For 7 crystals that contain potassium, the effective electron mass, minimum direct gap and effective hole mass given below were calculated with WC using FLEUR. The calculations use structures relaxed earlier with r2SCAN. Unlike the other quantities, the mean atomic mass is taken from the formula rather than calculated.

| crystal | electron mass (mₑ) | minimum direct gap (eV) | mean atomic mass (u) | hole mass (mₑ) |
|---|---|---|---|---|
| K3SF (Pm-3m) | 0.3 | 2.423 | 33.67 | 0.979 |
| K3BrO (Pm-3m) | 0.4 | 0.969 | 42.64 | 1.257 |
| K3SeF (Pm-3m) | 0.3 | 2.258 | 43.05 | 0.816 |
| K3TeF (Pm-3m) | 0.3 | 2.408 | 52.78 | 0.674 |
| KSnP (P6_3mc) | 0.1 | 0.789 | 62.93 | 0.399 |
| K3I2Cl (P-3m1) | 0.4 | 3.787 | 67.76 | 1.197 |
| KGeI3 (cubic perovskite) | 0.1 | 0.375 | 98.49 | 0.037 |

K3BrO has the largest effective hole mass in the table, at 1.257 mₑ, and KGeI3 the smallest, at 0.037 mₑ. Crystals with a larger effective hole mass generally have a larger effective electron mass. The series K3SF 0.979 mₑ, K3SeF 0.816 mₑ, K3TeF 0.674 mₑ, differing by one element down a group, shows an effective hole mass falling at every step.